# Crystals that contain oxygen: calculated Debye temperature, mean nearest-neighbour distance and density

Using VASP at the RPBE level, we calculated the Debye temperature, mean nearest-neighbour distance and density of 7 crystals that contain oxygen. The results are tabulated below. As RPBE generally overestimates volumes slightly, the densities it gives are usually a little low.

```
crystal,structure,elastic Debye temperature (K),mean nearest-neighbour distance (Å),density (g/cm³)
SnO2,rutile,500.48,2.100,6.49
Sc2TeO2,I4/mmm,358.59,2.369,4.87
Ba2TaAlO6,Fm-3m,477.18,2.192,7.18
TiSnO4,Cmmm,604.70,2.017,5.35
TiO2,rutile,763.03,1.971,4.04
NaLaO2,I4_1/amd,346.10,2.466,4.69
Na2LaLuO4,I-4m2,378.78,2.325,5.79
```

Ordering the crystals by Debye temperature gives exactly the reverse of the sequence obtained by ordering them by mean nearest-neighbour distance. Of the crystals listed, TiO2 has the highest Debye temperature (763.03 K) and NaLaO2 the lowest (346.10 K).